# Density and formation energy across a set of crystals of space group R3m that contain phosphorus

Using VASP with PBE, the density and formation energy were calculated for 9 crystals of space group R3m that contain phosphorus, and the results are gathered in the table.

```
crystal	density (g/cm³)	formation energy (eV/atom)
GaIn3Sb2P2	5.0	-0.10
Ga2In3Sb4P	5.2	-0.13
In7As5P2	5.1	-0.23
Ga4As3P	4.8	-0.36
AlInP2	3.6	-0.40
AlGa6P7	3.8	-0.45
Al4AsP2N	2.9	-0.51
Mg2PCl	1.8	-0.86
LaCuPCl	3.5	-0.96
```

There is a general trend for the formation energy to be higher where the density is higher. Not every crystal follows this pattern. Compare Ga2In3Sb4P and GaIn3Sb2P2, whose density values are 5.2 g/cm³ and 5.0 g/cm³, respectively. Although the density of Ga2In3Sb4P is higher, its formation energy (-0.13 eV/atom) is lower than that of GaIn3Sb2P2 (-0.10 eV/atom). Among these crystals, GaIn3Sb2P2 has the highest formation energy at -0.10 eV/atom, while LaCuPCl has the lowest at -0.96 eV/atom. On average, the formation energy comes to -0.22 eV/atom for the 4 crystals that contain indium and to -0.63 eV/atom for the others.